# Volume per atom, band gap and density of crystals of space group Cmmm that contain oxygen

Below are 15 crystals of space group Cmmm that contain oxygen. The columns give their volume per atom, band gap and density. These values come from r2SCAN calculations in the unnamed code.

| crystal | volume per atom (Å³) | band gap (eV) | density (g/cm³) |
|---|---|---|---|
| ZrNb3O8 | 12.1 | 0.0 | 5.682 |
| TiTa2NbO8 | 11.5 | 0.0 | 7.597 |
| Ti4C3O | 10.0 | 0.0 | 5.045 |
| NbOsO4 | 11.3 | 0.0 | 8.519 |
| RuWO4 | 10.9 | 0.0 | 8.897 |
| FeSbO4 | 11.1 | 1.5 | 6.022 |
| TaNbO5 | 18.8 | 1.8 | 4.462 |
| NbGaO4 | 10.9 | 2.0 | 5.765 |
| NaLaTi2O6 | 11.6 | 2.0 | 5.047 |
| Ba2CaTi3O9 | 12.3 | 2.2 | 5.419 |
| Ba3HfTi2O9 | 13.4 | 2.5 | 6.883 |
| ZrTiO4 | 11.6 | 2.5 | 4.837 |
| NbInO4 | 12.4 | 2.5 | 6.086 |
| BaCaO4 | 14.6 | 3.0 | 4.580 |
| Ba4CaZr5O15 | 14.7 | 3.7 | 5.819 |

The volume per atom ranges from 10.0 Å³ to 18.8 Å³. The low end is Ti4C3O. The high end is TaNbO5. Crystals with a larger band gap mostly have a larger volume per atom as well. This is a tendency, not a strict rule. Compare NbGaO4 with ZrNb3O8. The band gap is larger for NbGaO4, at 2.0 eV against 0.0 eV. The volume per atom of NbGaO4, 10.9 Å³, is nevertheless smaller than that of ZrNb3O8, 12.1 Å³.